The following table holds density of states near the Fermi level and mean nearest-neighbour distance of 13 crystals of two elements, as computed with r2SCAN+rVV10 in VASP 6.6.1.

| crystal | structure | DOS within 0.2 eV of the Fermi level (states/eV per atom) | mean nearest-neighbour distance (Å) |
|---|---|---|---|
| BS | NiAs type | 0.17 | 2.216 |
| Cu3P | P6_3/mmc | 0.07 | 2.309 |
| NiAs2 | Pnnm | 0.37 | 2.340 |
| PdSe | P4_2/mmc | 0.28 | 2.441 |
| Sr2N | R-3m | 0.29 | 2.598 |
| AlRu7 | Fm-3m | 1.11 | 2.675 |
| NbRu | CsCl type | 1.55 | 2.741 |
| SiSn | I-4m2 | 0.37 | 2.768 |
| TiTe2 | P6_3mc | 0.43 | 2.769 |
| ZrRh3 | Cu3Au type | 0.82 | 2.775 |
| Nb3Au | Cmmm | 0.71 | 2.805 |
| TiAu | CsCl type | 0.79 | 2.813 |
| YIn | CsCl type | 0.46 | 3.238 |

We see a general tendency for a higher density of states near the Fermi level to go with a larger mean nearest-neighbour distance. Not every pair follows the pattern. For NbRu and YIn, the densities of states near the Fermi level are 1.55 states/eV per atom and 0.46 states/eV per atom, so NbRu has the higher density of states near the Fermi level, yet the mean nearest-neighbour distances are 2.741 Å and 3.238 Å, and the mean nearest-neighbour distance of NbRu is the smaller one.